Table of band gaps for crystals of space group Pm

These are calculated values, not measured ones: band gaps for 14 crystals of space group Pm, computed with MS2 using GPAW 26.7.0. The crystal structures were relaxed with PBEsol beforehand, and these calculations use those geometries. The mean atomic mass follows from the formula alone and was not computed.

\begin{tabular}{lrr}
\hline
crystal & mean atomic mass (u) & band gap (eV) \\
\hline
RbNaH2O2 & 24 & 2.98 \\
MgZnGe2O4 & 37 & 1.95 \\
YInN2 & 58 & 1.23 \\
MgZn2CdO4 & 41 & 0.83 \\
GaInN2 & 53 & 0.59 \\
Zn2CdSnO4 & 53 & 0.53 \\
Ga5InSb3P3 & 77 & 0.50 \\
Ga3In3As4P2 & 76 & 0.49 \\
Sr6Ca3La5 & 96 & 0.00 \\
GeSnPb3C3 & 106 & 0.00 \\
Si2C & 23 & 0.00 \\
Al2In2PN3 & 45 & 0.00 \\
Si3GeSnC3 & 39 & 0.00 \\
Si5GeSnC5 & 33 & 0.00 \\
\hline
\end{tabular}

Of these crystals, 4 contain oxygen. Their mean band gap is 1.57 eV, while the others have a mean of 0.28 eV. Sorting by mean atomic mass does not put the band gap in any recognizable order.